# Table of formation energy and minimum direct gap for crystals that contain aluminium

Each row of the table is one of 15 crystals that contain aluminium, with its formation energy and minimum direct gap as obtained from rVV10 calculations in the unnamed plane-wave code.

| crystal | structure | formation energy (eV/atom) | minimum direct gap (eV) |
|---|---|---|---|
| AlGaBN3 | P-3m1 | -0.22 | 1.416 |
| AlBN2 | C2/m | -0.91 | 2.825 |
| RbKAl2Br8 | Cmmm | -1.47 | 2.010 |
| AlB5N6 | P-62m | -1.13 | 3.749 |
| Al2GaB3N6 | P-6m2 | -0.30 | 1.576 |
| AlN | zinc blende | -1.51 | 4.011 |
| AlB5P6 | P-62m | 0.03 | 0.684 |
| AlB5N6 | P-6m2 | -0.82 | 3.282 |
| AlN | WC type | -0.64 | 1.601 |
| RbKAl2H8 | Cmmm | -0.25 | 2.671 |
| AlBN2 | P-3m1 | -0.52 | 2.034 |
| Li3AlGa2Se3S3 | Cm | -0.95 | 0.869 |
| AlBAs2 | Amm2 | 0.36 | 0.746 |
| AlB5P2N4 | P3m1 | -0.11 | 0.542 |
| AlB3N4 | P-6m2 | -0.67 | 2.446 |

The highest formation energy in the table belongs to AlBAs2 (0.36 eV/atom), and the lowest to AlN (zinc blende) (-1.51 eV/atom). In this table, a larger minimum direct gap mostly goes along with a lower formation energy.

One exception is RbKAl2H8 compared with Li3AlGa2Se3S3: its minimum direct gap is larger, 2.671 eV against 0.869 eV, but its formation energy of -0.25 eV/atom is higher than the -0.95 eV/atom of Li3AlGa2Se3S3. AlB5N6 (P-6m2) and RbKAl2Br8 also depart from the tendency: the minimum direct gap is larger for AlB5N6 (P-6m2) (3.282 eV) than for RbKAl2Br8 (2.010 eV), whereas the formation energy is higher for AlB5N6 (P-6m2) (-0.82 eV/atom) than for RbKAl2Br8 (-1.47 eV/atom). Compare RbKAl2Br8 and AlBN2 (P-3m1): the minimum direct gap is nearly equal (2.010 eV and 2.034 eV), yet the formation energy differs clearly (-1.47 eV/atom and -0.52 eV/atom). If only the 10 crystals that contain boron are considered, the mean formation energy is -0.43 eV/atom. The remaining crystals give a mean of -0.96 eV/atom.